**Crystals that contain tantalum: density of states near the Fermi level, density and mean nearest-neighbour distance**

Below are density of states near the Fermi level, density and mean nearest-neighbour distance of 9 crystals that contain tantalum. All values were calculated in VASP with PBE.

| crystal | structure | DOS within 0.2 eV of the Fermi level (states/eV per atom) | density (g/cm³) | mean nearest-neighbour distance (Å) |
|---|---|---|---|---|
| Hf2Ta | P-3m1 | 1.34 | 14.159 | 3.0570 |
| TaPd5 | F-43m | 0.51 | 12.356 | 2.7152 |
| SrTaRu2Si2 | P4mm | 0.67 | 7.233 | 2.6002 |
| TaNbSe3 | P2_1/m | 0.45 | 8.242 | 2.5872 |
| TaSi | I4_1md | 0.83 | 10.137 | 2.5818 |
| TaCo3Ni3Mo | Pm | 0.72 | 10.990 | 2.4966 |
| HfTa3C2N2 | P3m1 | 0.44 | 13.712 | 2.2659 |
| HfTa2Nb2C5 | R-3m | 0.28 | 11.372 | 2.2450 |
| TiTa2NbC4 | P2/m | 0.33 | 10.391 | 2.2180 |

- On the whole, the mean nearest-neighbour distance is larger where the density of states near the Fermi level is higher.
- TaSi is an exception: its density of states near the Fermi level is higher than that of TaPd5 (0.83 states/eV per atom against 0.51 states/eV per atom), yet its mean nearest-neighbour distance is smaller (2.5818 Å against 2.7152 Å).
- For the 3 crystals that contain carbon, the density of states near the Fermi level averages 0.35 states/eV per atom. The remaining crystals average 0.75 states/eV per atom.